# Comparing crystals of space group I4/mmm by minimum direct gaps

This page gives calculated minimum direct gaps for 9 crystals of space group I4/mmm. The calculations were done in VASP 6.6.1 at the TASK level. The structures used here come from an earlier relaxation with r2SCAN. The mean atomic mass column is taken from the formula rather than from the calculations.

```
crystal    mean atomic mass (u)  minimum direct gap (eV)
Ba2SnO4                    65.3                      4.6
Ti3Bi4O12                  61.7                      3.2
Sr2TiO4                    41.0                      3.0
BaMg2P2                    49.6                      2.3
BaMg2As2                   67.2                      2.2
Ca4Bi2O                    84.9                      2.2
Mg4Bi2O                    75.9                      2.1
BaMg2Sb2                   85.9                      1.8
SrCaSb                     83.2                      0.8
```

On the whole, the mean atomic mass and the minimum direct gap move in opposite directions: a higher mean atomic mass tends to come with a smaller minimum direct gap. Ba2SnO4 and Sr2TiO4 do not follow this. The mean atomic mass of Ba2SnO4 is higher (65.3 u versus 41.0 u), but its minimum direct gap of 4.6 eV is larger than the 3.0 eV of Sr2TiO4. The minimum direct gap decreases steadily as we step down the group: BaMg2P2 2.3 eV, BaMg2As2 2.2 eV, BaMg2Sb2 1.8 eV. Averaged over the 5 crystals that contain oxygen, the minimum direct gap is 3.0 eV. For the rest it is 1.8 eV.